Calculated formation energy and shear modulus of crystals that contain niobium

The table lists the formation energy and shear modulus of 14 crystals that contain niobium. All values were calculated with r2SCAN in VASP.

```
crystal,structure,formation energy (eV/atom),shear modulus (GPa)
ScNbO4,P2/c,-3.412,69
NbO2,rutile,-2.800,106
SrNb2PbO6,Fm-3m,-2.686,62
TiNbN2,Pmm2,-1.469,181
NbN,I4_1md,-1.347,245
ZrNbC2,P-3m1,-0.886,200
NbPt,Pmma,-0.698,112
NbAs2,C2/m,-0.620,97
NbV3C4,Pm-3m,-0.554,223
Nb3Pt,Pm-3n,-0.465,88
TaNbAl6,Cmmm,-0.432,116
NbFeSb,half-Heusler,-0.254,89
NbW4Mo,C2/m,-0.056,141
TaNb,CsCl type,0.003,52
```

The formation energy varies without a clear pattern as the shear modulus changes. Among the crystals, 3 contain oxygen. On average, their shear modulus is 79 GPa. The remaining crystals average 140 GPa.